## Calculated maximum atomic spin moment and work function for films with (110) faces

I ran PBEsol calculations in GPAW for 12 films with (110) faces, and the table collects their maximum atomic spin moment and work function.

| crystal | crystal structure | film | max. spin moment of an atom (μB) | work function (eV) |
|---|---|---|---|---|
| Mn2AuIr(110) | P4/mmm | 4.0 Å | 3.78 | 4.792 |
| MnGa(110) | P4/mmm | 3.8 Å | 3.18 | 4.542 |
| MnGaCo2(110) | Heusler | 6.0 Å | 3.08 | 4.750 |
| MnCdCoSi(110) | P4mm | 7.8 Å | 2.99 | 4.543 |
| InFeCo2(110) | Heusler | 8.3 Å | 2.74 | 4.659 |
| AlFe2Co(110) | P4/mmm | 7.7 Å | 2.39 | 4.721 |
| CoPt(110) | P4/mmm | 3.8 Å | 2.02 | 5.285 |
| Mn2AlW(110) | Heusler | 8.3 Å | 1.88 | 4.904 |
| Co3Pd(110) | Pmmm | 6.2 Å | 1.87 | 5.138 |
| Hf3V2Ni5Si5(110) | – | 10 Å, V at the surface | 1.05 | 4.689 |
| CoW2(110) | – | 13 Å, Co at the surface | 1.04 | 4.377 |
| TiCo(110) | CsCl type | 6.2 Å | 0.20 | 4.252 |

The largest work function in the table belongs to CoPt(110) (5.285 eV), the smallest to TiCo(110) (4.252 eV). I see no clear relation between maximum atomic spin moment and work function in this table.